For 8 crystals that contain antimony, the mean nearest-neighbour distance, minimum direct gap and density were calculated with r2SCAN, using GPAW, and the results are collected in the following table.

\begin{tabular}{lrrrr}
\hline
crystal & structure & mean nearest-neighbour distance (Å) & minimum direct gap (eV) & density (g/cm³) \\
\hline
Rb3Sb & Fm-3m & 3.826 & 1.2 & 3.6 \\
KSb2 & C2/m & 3.106 & 1.0 & 4.1 \\
YSb & zinc blende & 2.998 & 1.7 & 4.2 \\
AlGa3SbAs3 & Amm2 & 2.482 & 0.7 & 5.0 \\
Al2B3Sb5 & C2 & 2.367 & 1.6 & 5.2 \\
AlGa2BSb4 & Cm & 2.473 & 0.3 & 5.3 \\
GaSb & wurtzite & 2.647 & 0.5 & 5.5 \\
SrCd2Sb2 & P-3m1 & 2.985 & 0.4 & 6.0 \\
\hline
\end{tabular}

The minimum direct gap and the density are seen to move in opposite directions in most cases, so that crystals with a larger minimum direct gap tend to show a lower density. If YSb is compared with Rb3Sb, the tendency is seen to be reversed. The minimum direct gap of YSb (1.7 eV) is larger than that of Rb3Sb (1.2 eV), whereas its density (4.2 g/cm³) is higher than that of Rb3Sb (3.6 g/cm³). At one end of the range lies SrCd2Sb2, whose density of 6.0 g/cm³ is the highest in the table. At the other end lies Rb3Sb, with 3.6 g/cm³.